Listed below are formation energy, minimum direct gap and mean nearest-neighbour distance of 7 crystals of space group P4/mmm. Every value was calculated with optB88-vdW using SIESTA.

| crystal | formation energy (eV/atom) | minimum direct gap (eV) | mean nearest-neighbour distance (Å) |
|---|---|---|---|
| Li5AgSO2 | −1.60 | 2.6 | 2.049 |
| Na2TaNbO6 | −2.96 | 1.9 | 2.148 |
| Ti2SnPb3O9 | −2.27 | 1.9 | 2.151 |
| KLaZr2O6 | −3.67 | 3.2 | 2.234 |
| Rb2Hf2O5 | −3.10 | 1.8 | 2.235 |
| BaSr2Sn3O9 | −2.52 | 1.0 | 2.239 |
| Ca2ZnCdO4 | −2.40 | 1.0 | 2.343 |

As a rule, a larger mean nearest-neighbour distance goes with a smaller minimum direct gap in this table. Compare KLaZr2O6 with Na2TaNbO6: KLaZr2O6 has the larger mean nearest-neighbour distance, 2.234 Å against 2.148 Å, and still its minimum direct gap (3.2 eV) is larger than that of Na2TaNbO6 (1.9 eV). KLaZr2O6 and BaSr2Sn3O9 have nearly the same mean nearest-neighbour distance, 2.234 Å and 2.239 Å, yet clearly different values of minimum direct gap: 3.2 eV and 1.0 eV.